# Shear modulus and elastic constant C33 across crystals that contain yttrium

The table we put together listed the shear modulus and elastic constant C33 of 14 crystals that contain yttrium, all calculated with PBE in the unnamed code.

| crystal | shear modulus (GPa) | C33 (GPa) |
|---|---|---|
| Y2AlGaN4 (P3m1) | 40 | 188.6 |
| LaYAl2O6 (P-3m1) | 57 | 256.3 |
| YTlO3 (R32) | 38 | 151.9 |
| YAl2N3 (P-3m1) | 115 | 475.4 |
| Y2InSn5 (I4/mmm) | 19 | 74.5 |
| YScGe (I4/mmm) | 48 | 173.9 |
| YTaGa6 (I4mm) | 53 | 122.4 |
| Y2CN (R-3m) | 73 | 240.3 |
| YGaN2 (P-4m2) | 35 | 162.1 |
| La2YAl3O9 (P4/mmm) | 129 | 336.4 |
| YSc4N5 (I4/mmm) | 142 | 363.5 |
| CaLiY6 (P-6m2) | 13 | 60.2 |
| YAlIn2N4 (I4/mmm) | 106 | 339.7 |
| Y2Si3N4O3 (P-42_1m) | 91 | 268.4 |

When we lined up shear modulus against elastic constant C33, the crystals with a higher shear modulus mostly had a higher elastic constant C33 too, though not in every case. One exception was YTaGa6 against Y2AlGaN4. YTaGa6 had the higher shear modulus (53 GPa against 40 GPa), yet its elastic constant C33 was lower, 122.4 GPa against 188.6 GPa. Averaged over the 5 crystals that contain aluminium, the elastic constant C33 came to 319.3 GPa, and over the rest to 179.7 GPa.